## Crystals of three elements: mean nearest-neighbour distance and density of states near the Fermi level

The table lists mean nearest-neighbour distance and density of states near the Fermi level for 6 crystals of three elements, calculated with r2SCAN+rVV10 in VASP 6.6.1.

\begin{tabular}{lrr}
\hline
crystal & mean nearest-neighbour distance (Å) & DOS within 0.2 eV of the Fermi level (states/eV per atom) \\
\hline
TiTaAl2 (Pmmm) & 2.80 & 0.6 \\
TaTeS (P-6m2) & 2.64 & 1.0 \\
TiTa2Si2 (P4/mbm) & 2.50 & 0.2 \\
HfCo2Si2 (I4/mmm) & 2.34 & 0.4 \\
SiGe5C2 (P3m1) & 2.16 & 0.3 \\
TiTaO4 (R-3m) & 2.07 & 0.7 \\
\hline
\end{tabular}

In this set, the density of states near the Fermi level does not follow the mean nearest-neighbour distance in any clear way. The mean nearest-neighbour distance ranges from 2.07 Å for TiTaO4 to 2.80 Å for TiTaAl2.